### Crystals with the fluorite structure: Fermi velocity and volume per atom

Using r2SCAN in the unnamed code, I worked out the Fermi velocity and volume per atom for 11 crystals with the fluorite structure, and these calculated values make up the table below.

```
crystal  mean Fermi velocity (×10⁵ m/s)  volume per atom (Å³)
PtPb2                             9.218                 25.70
ZrSe2                             3.213                 23.78
SiGe2                            12.711                 19.28
PdSi2                             8.394                 16.00
PtSi2                             7.129                 15.97
CoGe2                             6.350                 14.64
YH2                               6.735                 11.73
IrO2                              4.682                  9.88
ZrH2                              2.655                  9.21
VO2                               1.505                  8.71
CO2                               4.080                  7.39
```

Of the crystals in the table, PtPb2 has the largest volume per atom (25.70 Å³) and CO2 has the smallest volume per atom (7.39 Å³). Crystals whose volume per atom is larger mostly turn out to have a higher Fermi velocity as well. One exception concerns ZrSe2 and YH2. The volume per atom is larger for ZrSe2 (23.78 Å³) than for YH2 (11.73 Å³), while the Fermi velocity of ZrSe2, at 3.213 ×10⁵ m/s, is lower than that of YH2, at 6.735 ×10⁵ m/s. The mean volume per atom is 8.66 Å³ for the 3 crystals that contain oxygen and 17.04 Å³ for all the others.